Computed values of minimum direct gap and effective hole mass in sheets that contain selenium

VASP 6.6.1 was used with r2SCAN+D4 to calculate minimum direct gap and effective hole mass. The calculations cover 7 sheets that contain selenium. The table below gives the results. Structure relaxation was done in a separate step with PBE+D3(BJ).

```
crystal	form	minimum direct gap (eV)	hole mass (mₑ)
Ga2In4Se5S	2 layers	1.6	2.243
GaSe	3 layers	1.8	1.798
InSbSe3	2 layers	0.9	0.485
GaIn3Se4	2 layers	1.5	2.400
Al2SeS	single layer	3.1	2.352
In6TeSe4S	single layer	2.0	0.316
Sb4Te3Se3	single layer	1.0	0.470
```

The minimum direct gap ranges from 0.9 eV for InSbSe3 to 3.1 eV for Al2SeS. No clear tendency links the effective hole mass to the minimum direct gap in these data. Consider the 3 crystals that contain sulfur. Their minimum direct gap averages 2.2 eV. The remaining crystals average 1.3 eV.